Crystals of three elements: formation energy and net spin moment per atom

The following formation energy and net spin moment per atom of 14 crystals of three elements come from calculations I ran in VASP with PBE.

| crystal | structure | formation energy (eV/atom) | net moment per atom (μB) |
|---|---|---|---|
| Ca7Ni4Sn13 | P4/m | -0.50 | 0.00 |
| HfCoNi | P-4m2 | -0.42 | 0.12 |
| InCoCu4 | Cmc2_1 | 0.17 | 0.00 |
| Ba3CrAs3 | Cmce | -0.86 | 0.43 |
| La3Ga7Fe2 | Cmmm | -0.43 | 0.00 |
| Mn2Ru3Si3 | Pbam | -0.35 | 0.58 |
| NbMnN | I4_1md | -0.44 | 0.55 |
| La2Co12As7 | P-6 | -0.43 | 0.32 |
| VFe2P2 | Pbcm | -0.55 | 0.29 |
| HfTaFe4 | P-3m1 | -0.26 | 0.92 |
| Fe2PtB2 | Cmcm | -0.27 | 0.73 |
| NbCr3O8 | Pm | -2.11 | 0.58 |
| Lu3FeB7 | Cmcm | -0.69 | 0.00 |
| TiV4Si3 | I4/mcm | -0.56 | 0.00 |

There is no evident tendency linking net spin moment per atom and formation energy among these entries.